## Calculated density of states near the Fermi level and mean nearest-neighbour distance of films with (0001) faces that contain indium

The following table gives the density of states near the Fermi level and mean nearest-neighbour distance of 8 films with (0001) faces that contain indium, as calculated with PBEsol in VASP.

| crystal | crystal structure | film | DOS within 0.2 eV of the Fermi level (states/eV per atom) | mean nearest-neighbour distance (Å) |
|---|---|---|---|---|
| InGe2(0001) | – | 8 Å, Ge at the surface | 0.75 | 3.015 |
| MgIn2(0001) | – | 7 Å, In at the surface | 0.50 | 2.960 |
| Ti3In2(0001) | – | 12 Å, In at the surface | 0.68 | 2.836 |
| In3Ni2(0001) | – | 10 Å, In at the surface | 0.46 | 2.622 |
| Ga2InAu2(0001) | P6_3/mmc | 12.8 Å | 0.35 | 2.618 |
| InCu6Sn(0001) | – | 8 Å, In at the surface | 0.44 | 2.592 |
| Ga2InPt2(0001) | – | 10 Å, In at the surface | 0.34 | 2.577 |
| Al2InNi2(0001) | – | 10 Å, In at the surface | 0.36 | 2.454 |

A tendency was apparent for the mean nearest-neighbour distance to be larger in crystals whose density of states near the Fermi level was higher. An exception to this tendency was Ti3In2(0001): its density of states near the Fermi level was higher than that of MgIn2(0001) (0.68 states/eV per atom against 0.50 states/eV per atom), yet its mean nearest-neighbour distance was smaller (2.836 Å against 2.960 Å). The highest density of states near the Fermi level in the table was found for InGe2(0001) (0.75 states/eV per atom), the lowest for Ga2InPt2(0001) (0.34 states/eV per atom).